Using CP2K and LDA, we calculated the defect formation energy and density of states near the Fermi level for 15 point defects in crystals that contain silicon, and the table shows the results.

```
crystal     crystal structure                                                                                 defect  defect formation energy (eV)  DOS within 0.4 eV of the Fermi level (states/eV per atom)
Si5Ge5Pb2                P3m1                                             Ge vacancy (site 3 of 5), cell of 35 atoms                         3.381                                                      0.197
CoNiSi4                  R-3m                                     Co-on-Si antisite (10-fold site), cell of 24 atoms                         1.379                                                      0.370
ZrTiSi4                  Amm2                                                    Zr-on-Ti antisite, cell of 30 atoms                        -0.123                                                      0.254
Si2C                     P3m1                                       C-on-Si antisite (next to 4 C), cell of 24 atoms                         3.844                                                      0.215
Si5Ge2SnC4                 Cm                                      Sn-on-Si antisite (site 1 of 5), cell of 24 atoms                         0.633                                                      0.169
Ca6SiBiN2               Fm-3m                                                    Bi-on-Si antisite, cell of 40 atoms                        -2.541                                                      0.377
SiGeSn                   P3m1                                   Si vacancy (next to 3 Si and 1 Sn), cell of 23 atoms                         1.617                                                      0.268
SiGe2Sn                  P3m1                                      Si-on-Ge antisite (site 4 of 4), cell of 32 atoms                         0.079                                                      0.148
Si3C                     R-3m                                             Si vacancy (next to 3 C), cell of 31 atoms                         3.956                                                      0.236
Si2Ge5C                  P3m1  Si vacancy (next to 4 Ge), −0.5% biaxial strain in the (0001) plane, cell of 31 atoms                         1.922                                                      0.200
Co4NiSi10                R-3m                                                      Ni interstitial, cell of 46 atoms                        -0.131                                                      0.236
ZrTi3Si8                 C222                                      Si-on-Ti antisite (site 1 of 2), cell of 24 atoms                         4.100                                                      0.380
CoSi2                fluorite                                                           Co vacancy, cell of 23 atoms                         2.550                                                      0.332
CoNi3Si8                Pm-3m                                                           Ni vacancy, cell of 23 atoms                         2.647                                                      0.243
Si4Ge3Sn                 P3m1                                            Ge vacancy (next to 4 Si), cell of 31 atoms                         3.236                                                      0.176
```

Of all the crystals here, the Si-on-Ti antisite in ZrTi3Si8 has the highest density of states near the Fermi level (0.380 states/eV per atom) and the Si-on-Ge antisite in SiGe2Sn the lowest (0.148 states/eV per atom). In this table, density of states near the Fermi level and defect formation energy show no clear connection. On average, the density of states near the Fermi level is 0.193 states/eV per atom for the 6 crystals that contain germanium and 0.294 states/eV per atom for the others.

The defects here are neutral, and their energies refer to atoms exchanged with the pure elements.